Below are 12 crystals of space group I4mm that contain oxygen. We calculated their formation energy, maximum zone-centre phonon frequency without LO shift and mean nearest-neighbour distance with SevenNet-0, using SevenNet. The mean atomic mass does not come from the calculations. You can get it from the formula alone.

```json
[
  {"crystal": "SnPbTeO2", "formation energy (eV/atom)": -0.9435, "mean atomic mass (u)": 97, "max. phonon at Γ, no LO shift (cm⁻¹)": 455.7, "mean nearest-neighbour distance (Å)": 2.4717},
  {"crystal": "CeCdCuO4", "formation energy (eV/atom)": -1.8219, "mean atomic mass (u)": 54, "max. phonon at Γ, no LO shift (cm⁻¹)": 464.2, "mean nearest-neighbour distance (Å)": 2.1301},
  {"crystal": "InBiSeO2", "formation energy (eV/atom)": -1.0607, "mean atomic mass (u)": 87, "max. phonon at Γ, no LO shift (cm⁻¹)": 484.4, "mean nearest-neighbour distance (Å)": 2.4285},
  {"crystal": "KLi2AuO2", "formation energy (eV/atom)": -1.2691, "mean atomic mass (u)": 47, "max. phonon at Γ, no LO shift (cm⁻¹)": 617.4, "mean nearest-neighbour distance (Å)": 2.1251},
  {"crystal": "SrLaAlO4", "formation energy (eV/atom)": -3.1926, "mean atomic mass (u)": 45, "max. phonon at Γ, no LO shift (cm⁻¹)": 628.8, "mean nearest-neighbour distance (Å)": 2.1005},
  {"crystal": "SrLaInO4", "formation energy (eV/atom)": -2.5300, "mean atomic mass (u)": 58, "max. phonon at Γ, no LO shift (cm⁻¹)": 649.0, "mean nearest-neighbour distance (Å)": 2.1903},
  {"crystal": "Sr3ZrIrO7", "formation energy (eV/atom)": -2.4657, "mean atomic mass (u)": 55, "max. phonon at Γ, no LO shift (cm⁻¹)": 681.5, "mean nearest-neighbour distance (Å)": 2.1725},
  {"crystal": "BaAl2Pb3Bi2O12", "formation energy (eV/atom)": -1.6065, "mean atomic mass (u)": 71, "max. phonon at Γ, no LO shift (cm⁻¹)": 700.9, "mean nearest-neighbour distance (Å)": 2.1451},
  {"crystal": "ZrSnPb2O6", "formation energy (eV/atom)": -1.9572, "mean atomic mass (u)": 72, "max. phonon at Γ, no LO shift (cm⁻¹)": 745.5, "mean nearest-neighbour distance (Å)": 2.1663},
  {"crystal": "TiSnPb2O6", "formation energy (eV/atom)": -1.8748, "mean atomic mass (u)": 68, "max. phonon at Γ, no LO shift (cm⁻¹)": 746.9, "mean nearest-neighbour distance (Å)": 2.0967},
  {"crystal": "LaMgTiO4", "formation energy (eV/atom)": -2.6269, "mean atomic mass (u)": 39, "max. phonon at Γ, no LO shift (cm⁻¹)": 747.5, "mean nearest-neighbour distance (Å)": 1.9286},
  {"crystal": "LaLuMgO4", "formation energy (eV/atom)": -3.1256, "mean atomic mass (u)": 57, "max. phonon at Γ, no LO shift (cm⁻¹)": 758.7, "mean nearest-neighbour distance (Å)": 2.0508}
]
```

- The mean nearest-neighbour distance spans from 1.9286 Å for LaMgTiO4 to 2.4717 Å for SnPbTeO2.
- Compare the mean atomic mass and mean nearest-neighbour distance columns. Mostly, where the mean atomic mass is higher, the mean nearest-neighbour distance is larger too.
- Not all crystals follow it. TiSnPb2O6 has a higher mean atomic mass than CeCdCuO4, 68 u versus 54 u. Its mean nearest-neighbour distance, however, is smaller: 2.0967 Å versus 2.1301 Å.